# Elastic constant C11, maximum zone-centre phonon frequency without LO shift and density calculated for crystals that contain indium

Listed below are the elastic constant C11, maximum zone-centre phonon frequency without LO shift and density of 16 crystals that contain indium. The values were calculated with the unnamed plane-wave code at the r2SCAN level.

```
crystal       structure  C11 (GPa)  max. phonon at Γ, no LO shift (cm⁻¹)  density (g/cm³)
InAg2Au           P-6m2     106.69                                 159.4             11.6
YIn3         Cu3Au type      98.13                                 164.3              7.3
InN            wurtzite     222.99                                 573.9              6.9
In6AsN5            P31m     187.11                                 565.5              6.7
In2O              Pn-3m      87.08                                 323.5              6.4
ScIn3N4            P3m1     227.41                                 626.3              6.1
AlGa2InO6         P-3m1     315.32                                 703.8              5.9
AgInTe2           I-42d      52.97                                 163.9              5.8
In3AsPN            P3m1     112.33                                 497.8              5.6
InSb           wurtzite      74.55                                 175.2              5.6
InAlN2             P3m1     273.77                                 723.6              5.5
GaInAs2           P-4m2     118.46                                 243.3              5.4
AlGa2In3As6        P31m     112.36                                 336.7              5.2
Al3InO6              R3     432.79                                 726.4              5.1
In3AsP2            P3m1     114.83                                 327.2              5.0
MgAlInO4            R3m     270.57                                 724.0              4.9
```

Crystals with a higher elastic constant C11 tend to show a higher maximum zone-centre phonon frequency without LO shift as well. This tendency is not followed by InAg2Au and InSb. Although the elastic constant C11 of InAg2Au is higher (106.69 GPa against 74.55 GPa), its maximum zone-centre phonon frequency without LO shift of 159.4 cm⁻¹ is lower than the 175.2 cm⁻¹ of InSb. The upper end of the elastic constant C11 range is occupied by Al3InO6 (432.79 GPa) and the lower end by AgInTe2 (52.97 GPa). Averaged over the 5 crystals that contain aluminium, the elastic constant C11 amounts to 280.96 GPa. The average over the rest of the table is 127.50 GPa.